### Crystals of three elements and their calculated density of states near the Fermi level and Fermi velocity

For this numerical experiment the density of states near the Fermi level and Fermi velocity of 17 crystals of three elements were calculated with LDA (VWN), using FLEUR, and the results are collected in the following table. The geometries entering the calculations had been obtained earlier by relaxation with PBE. No calculation was needed for the mean atomic mass, which is obtained directly from the chemical formula.

```json
[
  {"crystal": "NiAu2Sn", "structure": "F-43m", "DOS within 0.2 eV of the Fermi level (states/eV per atom)": 0.55, "mean atomic mass (u)": 143, "mean Fermi velocity (×10⁵ m/s)": 6.079},
  {"crystal": "ScAlBi2", "structure": "R-3m", "DOS within 0.2 eV of the Fermi level (states/eV per atom)": 0.57, "mean atomic mass (u)": 122, "mean Fermi velocity (×10⁵ m/s)": 5.000},
  {"crystal": "HgSbSe2", "structure": "R-3m", "DOS within 0.2 eV of the Fermi level (states/eV per atom)": 0.52, "mean atomic mass (u)": 120, "mean Fermi velocity (×10⁵ m/s)": 6.643},
  {"crystal": "TiTaRu2", "structure": "P4/mmm", "DOS within 0.2 eV of the Fermi level (states/eV per atom)": 0.84, "mean atomic mass (u)": 108, "mean Fermi velocity (×10⁵ m/s)": 2.947},
  {"crystal": "Co2AgIr", "structure": "P4/mmm", "DOS within 0.2 eV of the Fermi level (states/eV per atom)": 1.45, "mean atomic mass (u)": 104, "mean Fermi velocity (×10⁵ m/s)": 2.693},
  {"crystal": "InAlSb2", "structure": "Cm", "DOS within 0.2 eV of the Fermi level (states/eV per atom)": 0.44, "mean atomic mass (u)": 96, "mean Fermi velocity (×10⁵ m/s)": 8.140},
  {"crystal": "NbCoSb", "structure": "half-Heusler", "DOS within 0.2 eV of the Fermi level (states/eV per atom)": 1.46, "mean atomic mass (u)": 91, "mean Fermi velocity (×10⁵ m/s)": 2.045},
  {"crystal": "CoNiPd2", "structure": "P4/mmm", "DOS within 0.2 eV of the Fermi level (states/eV per atom)": 1.58, "mean atomic mass (u)": 83, "mean Fermi velocity (×10⁵ m/s)": 2.213},
  {"crystal": "ZrWN2", "structure": "P-3m1", "DOS within 0.2 eV of the Fermi level (states/eV per atom)": 0.30, "mean atomic mass (u)": 76, "mean Fermi velocity (×10⁵ m/s)": 3.783},
  {"crystal": "LiGaAg2", "structure": "Heusler", "DOS within 0.2 eV of the Fermi level (states/eV per atom)": 0.28, "mean atomic mass (u)": 73, "mean Fermi velocity (×10⁵ m/s)": 11.766},
  {"crystal": "CdFeCo2", "structure": "Heusler", "DOS within 0.2 eV of the Fermi level (states/eV per atom)": 0.96, "mean atomic mass (u)": 72, "mean Fermi velocity (×10⁵ m/s)": 2.572},
  {"crystal": "AlInNi2", "structure": "P4/mmm", "DOS within 0.2 eV of the Fermi level (states/eV per atom)": 0.45, "mean atomic mass (u)": 65, "mean Fermi velocity (×10⁵ m/s)": 7.011},
  {"crystal": "CoNiCu2", "structure": "Cmmm", "DOS within 0.2 eV of the Fermi level (states/eV per atom)": 1.28, "mean atomic mass (u)": 61, "mean Fermi velocity (×10⁵ m/s)": 2.329},
  {"crystal": "ScAlAs2", "structure": "R-3m", "DOS within 0.2 eV of the Fermi level (states/eV per atom)": 0.20, "mean atomic mass (u)": 55, "mean Fermi velocity (×10⁵ m/s)": 4.790},
  {"crystal": "Al2CoCu", "structure": "Heusler", "DOS within 0.2 eV of the Fermi level (states/eV per atom)": 0.53, "mean atomic mass (u)": 44, "mean Fermi velocity (×10⁵ m/s)": 5.512},
  {"crystal": "TiMoN2", "structure": "P3m1", "DOS within 0.2 eV of the Fermi level (states/eV per atom)": 0.44, "mean atomic mass (u)": 43, "mean Fermi velocity (×10⁵ m/s)": 2.410},
  {"crystal": "NbSiC2", "structure": "P3m1", "DOS within 0.2 eV of the Fermi level (states/eV per atom)": 0.60, "mean atomic mass (u)": 36, "mean Fermi velocity (×10⁵ m/s)": 3.000}
]
```

Crystals with a higher density of states near the Fermi level tend to have a lower Fermi velocity, although the trend is not strict. An exception to the trend appears when ScAlBi2 is compared with TiMoN2. The density of states near the Fermi level of ScAlBi2, 0.57 states/eV per atom, is higher than that of TiMoN2, 0.44 states/eV per atom, and still its Fermi velocity is higher, 5.000 ×10⁵ m/s against 2.410 ×10⁵ m/s.

The same kind of deviation also occurs for AlInNi2 relative to ScAlAs2, where a higher density of states near the Fermi level (0.45 states/eV per atom versus 0.20 states/eV per atom) is accompanied by a Fermi velocity that is higher (7.011 ×10⁵ m/s versus 4.790 ×10⁵ m/s). Of all the crystals listed, LiGaAg2 shows the highest Fermi velocity (11.766 ×10⁵ m/s) and NbCoSb the lowest (2.045 ×10⁵ m/s). The mean Fermi velocity amounts to 2.894 ×10⁵ m/s among the 6 crystals that contain cobalt and to 5.597 ×10⁵ m/s among the remaining ones.